How crystals with the bcc structure compare in Fermi velocity, density of states near the Fermi level and volume per atom

None of the numbers below were measured. The Fermi velocity, density of states near the Fermi level and volume per atom of these 8 crystals with the bcc structure were calculated with rSCAN in GPAW 26.7.0.

| crystal | mean Fermi velocity (×10⁵ m/s) | DOS within 0.2 eV of the Fermi level (states/eV per atom) | volume per atom (Å³) |
|---|---|---|---|
| Ti | 2.98 | 2.18 | 17.1 |
| Ru | 3.89 | 1.85 | 13.9 |
| Ta | 6.15 | 1.26 | 18.1 |
| Ag | 14.37 | 0.27 | 17.4 |
| Au | 14.62 | 0.27 | 17.8 |
| Sb | 14.85 | 0.59 | 26.9 |
| Sn | 15.44 | 0.56 | 26.8 |
| In | 15.95 | 0.44 | 26.5 |

Of all the crystals here, Sb has the largest volume per atom (26.9 Å³) and Ru the smallest (13.9 Å³). A higher Fermi velocity mostly comes with a larger volume per atom. Compare In with Sb. In has a higher Fermi velocity, 15.95 ×10⁵ m/s against 14.85 ×10⁵ m/s, and still its volume per atom, at 26.5 Å³, is smaller than that of Sb, at 26.9 Å³. The Fermi velocity barely differs between Au (14.62 ×10⁵ m/s) and Sb (14.85 ×10⁵ m/s), but the volume per atom clearly does, at 17.8 Å³ and 26.9 Å³.